# Elastic constant C11, Poisson's ratio and Debye temperature across crystals of four elements

Here we have 7 crystals of four elements, and for each one the table lists the elastic constant C11, Poisson's ratio and Debye temperature, all calculated with SevenNet-l3i5+D3(BJ) in SevenNet.

\begin{tabular}{lrrrr}
\hline
crystal & structure & C11 (GPa) & Poisson's ratio & elastic Debye temperature (K) \\
\hline
Cs2SnI4Br2 & I4/mmm & 21.46 & 0.33 & 96.33 \\
Ca4Al6SO12 & I-43m & 121.36 & 0.36 & 459.13 \\
Ba2HfTiSe6 & Fm-3m & 122.22 & 0.33 & 225.33 \\
ScInCdO4 & R3m & 198.32 & 0.38 & 347.58 \\
Ba2TaAlO6 & P4/mmm & 305.56 & 0.23 & 521.08 \\
Zr2SiGeO8 & I-4m2 & 366.15 & 0.32 & 611.09 \\
Ca2TiSiO6 & P4/mmm & 388.12 & 0.26 & 825.94 \\
\hline
\end{tabular}

Broadly, crystals with a higher Debye temperature also have a higher elastic constant C11, though not every pair follows this. Take Ca4Al6SO12 and Ba2HfTiSe6, though. The Debye temperature of Ca4Al6SO12 is higher, 459.13 K to 225.33 K, but its elastic constant C11, at 121.36 GPa, is lower than the 122.22 GPa of Ba2HfTiSe6.